The table holds the band gap and lattice parameter a of 14 crystals of space group Pmm2 that contain oxygen. All values are my own calculations with PBEsol, run in SIESTA.

\begin{tabular}{lrr}
\hline
crystal & band gap (eV) & a (Å) \\
\hline
WSnO5 & 0.2 & 3.82 \\
Li2TaNbO6 & 1.8 & 3.91 \\
Ba2ZrTiO6 & 2.3 & 4.10 \\
LaCoSeO2 & 0.0 & 3.44 \\
Ba2TiSnO6 & 1.7 & 4.07 \\
ZrTi2Pb3O9 & 2.1 & 3.99 \\
GaTlSeO & 0.0 & 3.10 \\
Ba2ScNbO6 & 0.9 & 4.09 \\
Ba2LaNbO6 & 2.4 & 4.09 \\
CrW2MoO12 & 0.0 & 3.70 \\
TaSn2BiO6 & 1.5 & 3.87 \\
Hf2TiVO8 & 0.0 & 3.84 \\
Ti3NbO8 & 0.0 & 3.85 \\
BaZr2PbO6 & 3.3 & 4.17 \\
\hline
\end{tabular}

I get a mean band gap of 2.6 eV for the 3 crystals that contain zirconium and 0.8 eV for the remaining ones. There is a tendency for the lattice parameter a to be larger in crystals whose band gap is larger, but it does not hold for every pair. An exception I find is Li2TaNbO6, whose band gap (1.8 eV) is larger than that of Ba2ScNbO6 (0.9 eV) while its lattice parameter a (3.91 Å) is smaller than that of Ba2ScNbO6 (4.09 Å). A further exception appears when I compare WSnO5 with Ti3NbO8. WSnO5 has the larger band gap of the two, 0.2 eV against 0.0 eV, yet the lattice parameter a of WSnO5 is smaller, with 3.82 Å against 3.85 Å for Ti3NbO8.

I cannot tell from these calculations whether every one of these crystals can be made. Some are known only on paper.